**Calculated density of states near the Fermi level and volume per atom for crystals that contain carbon**

The values in this table were calculated, not taken from elsewhere: density of states near the Fermi level and volume per atom for 17 crystals that contain carbon, from LDA runs in Quantum ESPRESSO.

| crystal | structure | DOS within 0.2 eV of the Fermi level (states/eV per atom) | volume per atom (Å³) |
|---|---|---|---|
| Ti3V2CN4 | R-3m | 0.481 | 8.819 |
| Ga4C | Pm-3m | 0.429 | 15.224 |
| ZrW3C4 | R-3m | 0.407 | 10.588 |
| Ti3TaC4 | P-43m | 0.374 | 12.790 |
| WMoC2S2 | Cm | 0.362 | 11.903 |
| TaNbC2 | P4/mmm | 0.333 | 10.796 |
| TiSiCN | P4/mmm | 0.327 | 8.983 |
| WMoC2 | P-3m1 | 0.326 | 10.156 |
| Ga4C | P-43m | 0.322 | 15.066 |
| Zr5CN4 | R-3m | 0.302 | 11.777 |
| Zr2CN | P4/mmm | 0.248 | 12.041 |
| Ti4C3N | Pm-3m | 0.221 | 9.514 |
| Hf2TaC3 | I4/mmm | 0.219 | 11.528 |
| Ta2VCN2 | Amm2 | 0.202 | 10.693 |
| ZrHfSiC | P4/mmm | 0.183 | 15.325 |
| Hf4C3N | Pm-3m | 0.180 | 11.773 |
| ZrHf2C3 | P-3m1 | 0.144 | 12.167 |

- Of all the crystals in the table, Ti3V2CN4 came out with the highest density of states near the Fermi level, 0.481 states/eV per atom, while ZrHf2C3 came out with the lowest density of states near the Fermi level, 0.144 states/eV per atom.
- Across these crystals, knowing the density of states near the Fermi level told little about the volume per atom.
- A close pair in density of states near the Fermi level was WMoC2 and Ga4C (P-43m), at 0.326 states/eV per atom and 0.322 states/eV per atom. Their volume per atom was not close at all: 10.156 Å³ and 15.066 Å³.
- I split the table into the 4 crystals that contain hafnium and the remainder. The mean density of states near the Fermi level was 0.181 states/eV per atom for the first group and 0.333 states/eV per atom for the second.

As is usual for LDA, the volumes were probably slightly too small and the densities correspondingly slightly too high.